We calculated the effective electron mass and magnetocrystalline anisotropy per volume of 6 crystals that contain manganese with PBEsol in VASP 6.6.1 and give the results in the table. These calculations say nothing about whether each crystal can be made, and some of them exist only on paper.

\begin{tabular}{lrrr}
\hline
crystal & structure & electron mass (mₑ) & magnetic anisotropy per volume, positive for an easy axis (MJ/m³) \\
\hline
SrMnSeO6 & P312 & 0.8 & 0.122 \\
BaMnF6 & R-3m & 4.3 & -0.113 \\
SrMnF6 & R-3m & 4.6 & -0.123 \\
BaSrMn2F12 & R-3m & 4.6 & -0.117 \\
La2MnCdO6 & R-3 & 1.8 & 0.133 \\
SrMnSO6 & P312 & 1.2 & 0.194 \\
\hline
\end{tabular}

The magnetocrystalline anisotropy per volume ranges from -0.123 MJ/m³ for SrMnF6 up to 0.194 MJ/m³ for SrMnSO6. In most cases a crystal whose magnetocrystalline anisotropy per volume is higher than another's has an effective electron mass that is smaller.

One case against the tendency: La2MnCdO6 has a magnetocrystalline anisotropy per volume of 0.133 MJ/m³ and SrMnSeO6 one of 0.122 MJ/m³, but the effective electron mass of La2MnCdO6 (1.8 mₑ) is larger than that of SrMnSeO6 (0.8 mₑ). Averaged over the 3 crystals that contain oxygen, the magnetocrystalline anisotropy per volume is 0.150 MJ/m³. Over the rest it is -0.118 MJ/m³.